Calculations with MACE-MPA-0 in MACE were carried out for 10 crystals of four elements. The table gives the resulting mean nearest-neighbour distance, transverse speed of sound and Young's modulus.

```
crystal            mean nearest-neighbour distance (Å)  transverse speed of sound (km/s)  Young's modulus (GPa)
Ta4Nb2C2N (P1)                                   2.174                               2.8                 269.87
Mg3ZnCd2O6 (P1)                                  2.022                               2.6                  84.64
TiSnPb2O6 (Pmm2)                                 2.068                               2.1                  86.75
Al4GaCuO8 (F-43m)                                1.912                               4.4                 232.00
Hf3Rh3SiGe2 (P-6)                                2.585                               2.6                 203.71
HfTiTaSi6 (P2)                                   2.570                               4.1                 295.98
In4AuPdSb4 (C222)                                2.856                               1.1                  28.53
AlGa2InSb4 (P1)                                  2.701                               2.1                  59.40
GaTlTeSe (C2)                                    2.718                               1.2                  20.59
Ga3InB2P6 (C2)                                   2.147                               3.2                 106.04
```

Crystals with a higher transverse speed of sound tend to have a higher Young's modulus as well. Comparing Mg3ZnCd2O6 with TiSnPb2O6 gives a counterexample. The transverse speed of sound is higher for Mg3ZnCd2O6 (2.6 km/s against 2.1 km/s), while the Young's modulus is lower (84.64 GPa against 86.75 GPa). Of the crystals in the table, Al4GaCuO8 has the highest transverse speed of sound (4.4 km/s) and In4AuPdSb4 the lowest (1.1 km/s).